### Results for point defects in crystals that contain magnesium: distance to the site's neighbours and change in volume per atom

Below: distance to the site's neighbours and change in volume per atom for 8 point defects in crystals that contain magnesium, as calculated with CHGNet 0.3.0 in the chgnet package.

| crystal | crystal structure | defect | mean distance to neighbours (Å) | change in volume (%) |
|---|---|---|---|---|
| Mg4Si2GeSnN8 | P1 | B-doped, cell of 32 atoms | 1.6429 | -2.312 |
| MgGeO3 | C2/c | 12.5% Li | 2.1542 | -0.033 |
| Li2MgCdAg4 | R-3m | In-doped, cell of 32 atoms | 2.8913 | 0.264 |
| Mg3HgSe2S2 | P3m1 | 25% As | 2.6223 | 0.397 |
| MgZnO2 | P3m1 | 16.7% Ga | 2.0582 | 0.882 |
| LiMgPdSn | F-43m | 25% In | 2.8428 | 1.879 |
| MgAlInO4 | Imma | Ge-doped, cell of 28 atoms | 2.0181 | 2.120 |
| MgGaInO4 | R3m | 25% N | 2.2141 | 2.766 |

The largest distance to the site's neighbours in the table was found for In-doped Li2MgCdAg4, at 2.8913 Å. The smallest distance to the site's neighbours was that of B-doped Mg4Si2GeSnN8, at 1.6429 Å. Across these crystals, the distance to the site's neighbours showed no clear dependence on the change in volume per atom. Averaged over the 4 crystals that contain oxygen, the distance to the site's neighbours was 2.1111 Å, against 2.4998 Å for the rest.